Listed are 10 point defects in crystals that contain manganese together with their outward shift of the neighbours and maximum shift of a host atom. The values were calculated in UPET 0.3.1 with PET-OMat-S.

```
crystal	crystal structure	defect	mean outward shift of neighbours (Å)	max. shift of a host atom (Å)
MgMnO2	P2_1/m	Mn-on-Mg antisite (site 2 of 2), cell of 32 atoms	0.06	0.064
MnNi6O8	R-3m	Mn-on-Ni antisite (site 2 of 2), cell of 30 atoms	0.04	0.050
TaNbMn4	F-43m	Nb vacancy, cell of 23 atoms	-0.05	0.107
MnPS3	–	P vacancy, sheet, cell of 29 atoms	-0.34	1.068
MnCo4Ni3	P-4m2	Ni-on-Mn antisite, cell of 32 atoms	-0.03	0.040
MnNiP	P-62m	P vacancy (next to 3 Mn and 6 Ni), cell of 26 atoms	-0.05	0.118
MnAlCu2	Heusler	Al-on-Cu antisite, cell of 32 atoms	0.06	0.093
MnPd2	Pnma	Pd vacancy (site 1 of 2), cell of 23 atoms	-0.04	0.128
MnCoNi6	P4/mmm	Ni vacancy (next to 4 Mn and 8 Ni), cell of 31 atoms	-0.02	0.082
ZrMnO3	R3c	Zr-on-Mn antisite, cell of 40 atoms	-0.08	0.094
```

Of all entries, the maximum shift of a host atom is largest for the P vacancy in MnPS3 and smallest for the Ni-on-Mn antisite in MnCo4Ni3, the values being 1.068 Å and 0.040 Å respectively. For most pairs of crystals in the table, the one with the larger outward shift of the neighbours has the smaller maximum shift of a host atom. One departure from this pattern concerns the Al-on-Cu antisite in MnAlCu2 and the Ni-on-Mn antisite in MnCo4Ni3. The outward shift of the neighbours of the Al-on-Cu antisite in MnAlCu2 is larger (0.06 Å against −0.03 Å), while its maximum shift of a host atom is larger (0.093 Å against 0.040 Å).